The table below lists the mean nearest-neighbour distance and density of states near the Fermi level of 16 films that contain germanium, calculated with PBEsol in GPAW 26.7.0.

| crystal | crystal structure | film | mean nearest-neighbour distance (Å) | DOS within 0.2 eV of the Fermi level (states/eV per atom) |
|---|---|---|---|---|
| Ge2Sn(111) | – | 8 Å, Ge at the surface | 2.9516 | 0.37 |
| Ti3Si2Ge10(001) | – | 11 Å, Si at the surface | 2.5755 | 0.41 |
| ScAuGe(10-10) | P6_3mc | 14.9 Å | 2.6575 | 0.41 |
| ScVGe4(110) | F222 | 4.3 Å | 2.5707 | 0.63 |
| Cu2GeSe4(101) | I-42m | 14.3 Å | 2.3274 | 0.66 |
| PdW2Si2Ge(001) | – | 12 Å, Pd at the surface | 2.5833 | 0.69 |
| TiGe2(001) | – | 11 Å, Ti at the surface | 2.6130 | 0.71 |
| LaMn2Ge2(101) | I4/mmm | 11.3 Å | 2.5235 | 0.75 |
| TiSiGe(001) | P2/c | 4.3 Å | 2.5099 | 0.81 |
| ZnCo2Ge(110) | Heusler | 8.0 Å | 2.4094 | 0.83 |
| LuTi2Ge2Sb(100) | – | 7 Å, Lu at the surface | 2.6642 | 0.84 |
| FeGe(10-10) | – | 7 Å, Ge at the surface | 2.3941 | 0.85 |
| Ba2SiGe(010) | – | 8 Å, Si at the surface | 2.9281 | 0.88 |
| Ta3Si2Ge4(001) | C2 | 6.7 Å | 2.6238 | 0.89 |
| VMoGe4(100) | P2_1/m | 6.3 Å | 2.5358 | 0.94 |
| ScVSiGe(010) | Pmc2_1 | 5.1 Å | 2.4636 | 1.20 |

Sorting the crystals by density of states near the Fermi level did not bring the mean nearest-neighbour distance into any clear order. At the top of the range for density of states near the Fermi level was ScVSiGe(010) with 1.20 states/eV per atom. At the bottom was Ge2Sn(111) with 0.37 states/eV per atom.